So far I have finished 9 point defects in crystals that contain oxygen. The table shows their change in volume per atom, density of states near the Fermi level and distance to the site's neighbours, all calculated with PBEsol in VASP.

\begin{tabular}{lrrrrr}
\hline
crystal & crystal structure & defect & change in volume (\%) & DOS within 0.4 eV of the Fermi level (states/eV per atom) & mean distance to neighbours (Å) \\
\hline
Ag5Pb2O6 & P-31m & 25\% As & -3.279 & 0.09 & 1.88 \\
IrO2 & P4\_2/mnm & Ga-doped, cell of 24 atoms & -0.584 & 0.45 & 1.97 \\
Cr2CoO4 & spinel & Mg-doped, cell of 28 atoms & 0.506 & 0.48 & 1.98 \\
HfTiW2O8 & Cmm2 & 6.25\% H & -0.533 & 0.39 & 2.01 \\
Ba2TiTaO6 & P4/mmm & 16.7\% N & 1.720 & 0.00 & 2.01 \\
LiAgOs2O6 & R32 & B-doped, cell of 40 atoms & 1.311 & 0.52 & 2.07 \\
TiNbPb2O6 & P4/mmm & 16.7\% N & 2.817 & 0.00 & 2.07 \\
BaBiO3 & C2/m & 16.7\% C & 0.523 & 0.38 & 2.21 \\
Li3Fe3TeO8 & R-3m & 6.25\% P & 3.341 & 0.45 & 2.34 \\
\hline
\end{tabular}

The distance to the site's neighbours ranges from 1.88 Å for Ag5Pb2O6 with 25% As to 2.34 Å for Li3Fe3TeO8 with 6.25% P. I see a general tendency for a larger distance to the site's neighbours to go with a larger change in volume per atom. The trend fails for BaBiO3 with 16.7% C and Ba2TiTaO6 with 16.7% N. BaBiO3 with 16.7% C leads in distance to the site's neighbours, 2.21 Å to 2.01 Å, and yet its change in volume per atom of 0.523 % is smaller than the 1.720 % of Ba2TiTaO6 with 16.7% N.